Listed below are 10 single layers together with their mean nearest-neighbour distance and work function, as calculated with PBE using GPAW.

```
crystal,mean nearest-neighbour distance (Å),work function (eV)
VAlSe4,2.50,5.52
Nb2Se3S,2.54,5.71
InAuTe2,2.77,4.27
ReTeSe,2.59,4.10
V2ReMoS8,2.37,5.78
NbMoSe4,2.56,5.49
Nb5S8,2.47,5.98
HfTaTe4,2.83,4.45
HfVPTe2,2.60,4.81
HfSnTe4,2.91,5.24
```

- Among these crystals, Nb5S8 has the largest work function, at 5.98 eV, and ReTeSe the smallest, at 4.10 eV.
- Crystals with a larger mean nearest-neighbour distance tend to have a smaller work function.
- The trend does not hold for HfSnTe4 and ReTeSe. Although the mean nearest-neighbour distance of HfSnTe4 is larger, at 2.91 Å compared with 2.59 Å, its work function is larger: 5.24 eV against 4.10 eV.
- The mean work function is 4.57 eV among the 5 crystals that contain tellurium and 5.70 eV among the others.